Listed below are the density, lattice parameter c and volume per atom of 17 crystals with the wurtzite structure, as calculated using SCAN and the GPAW 26.7.0 code. The mean atomic mass is not a calculated quantity but follows directly from the chemical formula.

```json
[
  {"crystal": "AlP", "mean atomic mass (u)": 28.98, "density (g/cm³)": 2.350, "c (Å)": 6.35, "volume per atom (Å³)": 20.47},
  {"crystal": "SiC", "mean atomic mass (u)": 20.05, "density (g/cm³)": 3.210, "c (Å)": 5.05, "volume per atom (Å³)": 10.37},
  {"crystal": "AlN", "mean atomic mass (u)": 20.49, "density (g/cm³)": 3.271, "c (Å)": 4.98, "volume per atom (Å³)": 10.41},
  {"crystal": "SiGe", "mean atomic mass (u)": 50.36, "density (g/cm³)": 3.931, "c (Å)": 6.45, "volume per atom (Å³)": 21.27},
  {"crystal": "GaP", "mean atomic mass (u)": 50.35, "density (g/cm³)": 4.074, "c (Å)": 6.36, "volume per atom (Å³)": 20.52},
  {"crystal": "ZnS", "mean atomic mass (u)": 48.72, "density (g/cm³)": 4.184, "c (Å)": 6.22, "volume per atom (Å³)": 19.34},
  {"crystal": "BeSe", "mean atomic mass (u)": 43.99, "density (g/cm³)": 4.250, "c (Å)": 6.00, "volume per atom (Å³)": 17.19},
  {"crystal": "InP", "mean atomic mass (u)": 72.90, "density (g/cm³)": 4.752, "c (Å)": 6.82, "volume per atom (Å³)": 25.47},
  {"crystal": "BeTe", "mean atomic mass (u)": 68.31, "density (g/cm³)": 5.057, "c (Å)": 6.57, "volume per atom (Å³)": 22.43},
  {"crystal": "GaAs", "mean atomic mass (u)": 72.32, "density (g/cm³)": 5.264, "c (Å)": 6.59, "volume per atom (Å³)": 22.82},
  {"crystal": "AgI", "mean atomic mass (u)": 117.39, "density (g/cm³)": 5.516, "c (Å)": 7.58, "volume per atom (Å³)": 35.34},
  {"crystal": "CdSe", "mean atomic mass (u)": 95.69, "density (g/cm³)": 5.567, "c (Å)": 7.06, "volume per atom (Å³)": 28.54},
  {"crystal": "InAs", "mean atomic mass (u)": 94.87, "density (g/cm³)": 5.599, "c (Å)": 7.06, "volume per atom (Å³)": 28.14},
  {"crystal": "InSb", "mean atomic mass (u)": 118.29, "density (g/cm³)": 5.720, "c (Å)": 7.55, "volume per atom (Å³)": 34.34},
  {"crystal": "CdO", "mean atomic mass (u)": 64.20, "density (g/cm³)": 6.609, "c (Å)": 5.64, "volume per atom (Å³)": 16.13},
  {"crystal": "SnC", "mean atomic mass (u)": 65.36, "density (g/cm³)": 6.801, "c (Å)": 5.83, "volume per atom (Å³)": 15.96},
  {"crystal": "HgTe", "mean atomic mass (u)": 164.09, "density (g/cm³)": 7.979, "c (Å)": 7.53, "volume per atom (Å³)": 34.15}
]
```

The largest volume per atom in the table is that of AgI, at 35.34 Å³, whereas SiC, at 10.37 Å³, has the smallest. The volume per atom tends to be larger where the lattice parameter c is larger, although the trend is not strict. Not all crystals follow this pattern. The lattice parameter c is larger for SiC (5.05 Å) than for AlN (4.98 Å), whereas the volume per atom of SiC (10.37 Å³) is smaller than that of AlN (10.41 Å³). Along the series AlP 20.47 Å³, GaP 20.52 Å³, InP 25.47 Å³, in which a single element is replaced by its heavier congener, the volume per atom rises monotonically. Averaged over the 3 crystals that contain indium, the volume per atom is 29.32 Å³, and over the others 21.07 Å³.